For 18 crystals that contain sulfur, this entry gives band gap, volume per atom and density as obtained from PW91 calculations in VASP 6.6.1. Unlike the other columns, the mean atomic mass requires no calculation beyond the formula.

```
crystal       structure  band gap (eV)  mean atomic mass (u)  volume per atom (Å³)  density (g/cm³)
TaTeS             F-43m          0.000                113.54                 25.12              7.5
CdHgSeS             R3m          0.000                106.01                 28.38              6.2
GaAuSeS      I2_12_12_1          0.000                 94.43                 23.56              6.7
BaS           rock salt          2.139                 84.70                 33.54              4.2
HfS2           P4_2/nmc          0.684                 80.87                 20.48              6.6
CdS         zinc blende          1.021                 72.23                 26.06              4.6
MgCdSeS             R3m          1.603                 61.94                 26.36              3.9
Cs2Ga2SO3          R-3m          1.897                 60.67                 22.88              4.4
CdZnS2            P-4m2          1.345                 60.48                 22.99              4.4
Cs2Sc2SO3          R-3m          2.992                 54.47                 27.67              3.3
Sr2TiNbS6        P4/mmm          0.000                 50.84                 22.52              3.7
Cs2Al2SO3          R-3m          3.507                 49.98                 20.90              4.0
LiGaSeS      I2_12_12_1          2.449                 46.92                 22.15              3.5
Mg2Zn2SeS3         P3m1          1.858                 44.32                 22.44              3.3
ZrSiS4             Cmmm          0.000                 41.26                 20.26              3.4
Mg2SeS             Ima2          2.689                 39.91                 24.86              2.7
Mg2SeS            P-4m2          2.757                 39.91                 24.86              2.7
NaLiGa2S4           I-4          2.770                 37.20                 22.25              2.8
```

In most cases, a crystal whose mean atomic mass is higher also has a higher density. Against the trend, Cs2Sc2SO3 combines a higher mean atomic mass than LiGaSeS (54.47 u versus 46.92 u) with a lower density (3.3 g/cm³ versus 3.5 g/cm³).

That Cs2Sc2SO3 is less dense than LiGaSeS while having heavier atoms follows from the volumes. Each atom of Cs2Sc2SO3 takes up 27.67 Å³, each atom of LiGaSeS 22.15 Å³, and density is the mean atomic mass divided by this volume. Among the 4 crystals that contain magnesium, the density averages 3.1 g/cm³. The remaining crystals average 4.7 g/cm³.